Crystals that contain yttrium, computed shear modulus, elastic constant C11 and bulk modulus

Calculated values of shear modulus, elastic constant C11 and bulk modulus for 12 crystals that contain yttrium follow. Method: PBEsol. Program: unnamed code.

| crystal | shear modulus (GPa) | C11 (GPa) | bulk modulus (GPa) |
|---|---|---|---|
| YTaN2 (P6_3/mmc) | 175.5 | 481.2 | 264.3 |
| YAlO3 (cubic perovskite) | 147.0 | 398.8 | 213.6 |
| YSc2InN4 (I4/mmm) | 122.0 | 341.3 | 189.6 |
| YGaO3 (P6_3cm) | 76.5 | 232.9 | 169.0 |
| YAlN2 (P-6m2) | 53.2 | 201.2 | 153.2 |
| Y2O3 (R-3c) | 64.7 | 269.8 | 146.9 |
| YInCO (P6_3mc) | 71.0 | 258.7 | 135.6 |
| Y3AlN4 (P3m1) | 31.9 | 177.1 | 119.8 |
| YAgGe (P-62m) | 57.8 | 162.4 | 96.1 |
| YSc3N (Pm-3m) | 24.1 | 98.0 | 82.6 |
| Y3ScO (Pm-3m) | 30.5 | 90.0 | 72.0 |
| KYF4 (R-3m) | 29.2 | 108.0 | 53.3 |

Range of the elastic constant C11: from 90.0 GPa for Y3ScO to 481.2 GPa for YTaN2. A higher elastic constant C11 mostly goes with a higher shear modulus in this table. One case against the trend: for Y2O3 the elastic constant C11 is 269.8 GPa and the shear modulus is 64.7 GPa, for YGaO3 the elastic constant C11 is 232.9 GPa and the shear modulus is 76.5 GPa. The higher elastic constant C11 here comes with the lower shear modulus.